### Crystals of space group P-3m1: density of states near the Fermi level and Fermi velocity

GPAW 26.7.0 was used with PBEsol to calculate density of states near the Fermi level and Fermi velocity. The calculations cover 11 crystals of space group P-3m1. The table below gives the results. The structures used here come from a prior relaxation with PBE. Mean atomic masses are taken from the chemical formulas. They are not outputs of the calculations.

```
crystal	DOS within 0.2 eV of the Fermi level (states/eV per atom)	mean Fermi velocity (×10⁵ m/s)	mean atomic mass (u)
AlCo3	1.1	2.47	51
CoCu2	0.8	3.92	62
VCrAs2	0.7	2.56	63
VMoAs2	0.6	3.21	74
VWAs2	0.6	3.53	96
NiPtSn2	0.5	7.93	123
AgAuSn2	0.4	10.21	136
CrAuTe2	0.4	5.20	126
CuAgSn2	0.4	10.24	102
WMoC2	0.3	3.78	76
MnCdTe2	0.3	3.80	106
```

The Fermi velocity ranges from 2.47 ×10⁵ m/s for AlCo3 to 10.24 ×10⁵ m/s for CuAgSn2. The Fermi velocity and the mean atomic mass mostly rise together. Where the Fermi velocity is higher, the mean atomic mass is usually higher too. CoCu2 and VWAs2 are an example of an exception. Although the Fermi velocity of CoCu2 is higher, at 3.92 ×10⁵ m/s against 3.53 ×10⁵ m/s, its mean atomic mass is lower, at 62 u against 96 u.